# Band gaps of crystals that contain tin: calculated values

The table lists the band gaps of 11 crystals that contain tin, as calculated at the RPBE+D3 level with VASP 6.6.1. All structures had been relaxed previously, using PBEsol. Unlike the other quantities, the mean atomic mass follows from the composition alone and was not obtained from the calculations.

| crystal | mean atomic mass (u) | band gap (eV) |
|---|---|---|
| GeSnO4 (P-42_1m) | 43 | 1.14 |
| Sr4Ca4Ge3Sn (Pm) | 71 | 0.41 |
| MgZnSn2O6 (R3) | 42 | 2.12 |
| Ge3Sn (R3m) | 84 | 0.00 |
| Sr2Ca2GeSn (Pmn2_1) | 74 | 0.36 |
| Li2Sn5 (P4/mbm) | 87 | 0.00 |
| Mg4Si2GeSnN8 (P1) | 29 | 2.89 |
| Sr4Ca4GeSn3 (Pm) | 78 | 0.32 |
| SrSnP (P4/nmm) | 79 | 0.00 |
| SnAs (rock salt) | 97 | 0.00 |
| SrCaSn (Pnma) | 82 | 0.29 |

A tendency is observed for the band gap to be smaller where the mean atomic mass is higher. A departure from this tendency is seen for SrCaSn and SrSnP. Although the mean atomic mass of SrCaSn (82 u) is higher than that of SrSnP (79 u), its band gap is larger, at 0.29 eV against 0.00 eV.